Change in volume per atom and maximum gap near the Fermi level in point defects in crystals that contain cadmium, computed values

We ran r2SCAN calculations in VASP for 18 point defects in crystals that contain cadmium. The table shows the resulting change in volume per atom and maximum gap near the Fermi level.

\begin{tabular}{lrrrr}
\hline
crystal & crystal structure & defect & change in volume (\%) & max. gap near the Fermi level (eV) \\
\hline
MgZnCd3Te5 & R3m & Bi-doped, cell of 30 atoms & 0.574 & 0.7 \\
CdTe & wurtzite & 5.56\% Ge & -1.202 & 0.9 \\
Cd3Te2Se & P3m1 & As-doped, cell of 36 atoms & -0.318 & 0.8 \\
Y2CdP2Br2 & R3m & 25\% Se & -2.492 & 0.6 \\
Cd3TeSe2 & P3m1 & 25\% P & -2.365 & 0.3 \\
Zn5CdTe6 & Cm & 10\% Li & -0.142 & 1.6 \\
CdP2 & I4\_122 & S-doped, cell of 24 atoms & 1.368 & 0.8 \\
Zn2CdO3 & R3 & Cl-doped, cell of 24 atoms & 6.720 & 0.6 \\
MgCd4Te4Se & Cm & 12.5\% Sb & -0.303 & 1.0 \\
CdAg2SnSeS3 & Cm & 16.7\% Cl & 2.829 & 0.3 \\
MgCdC2O6 & R-3 & Ga-doped, cell of 40 atoms & 1.422 & 3.9 \\
ZnCdHgS3 & P3m1 & 16.7\% Ag & -0.856 & 0.8 \\
Cd3Hg2Te5 & R3m & Bi-doped, cell of 30 atoms & 2.426 & 0.3 \\
Cd4SeS3 & P3m1 & 6.25\% Al & -0.312 & 1.5 \\
CdS & zinc blende & 3.7\% I & 2.084 & 1.5 \\
HgCdTe2 & R3m & Li-doped, cell of 28 atoms & -1.457 & 0.6 \\
SrCd2AsP & P4mm & Au-doped, cell of 30 atoms & -0.732 & 1.2 \\
Cd2As3I & C2/c & 16.7\% Se & -1.626 & 1.0 \\
\hline
\end{tabular}

The maximum gap near the Fermi level does not tell you much about the change in volume per atom here. We see no clear trend. Y2CdP2Br2 with 25% Se has the smallest change in volume per atom of all entries. Cl-doped Zn2CdO3 has the largest change in volume per atom.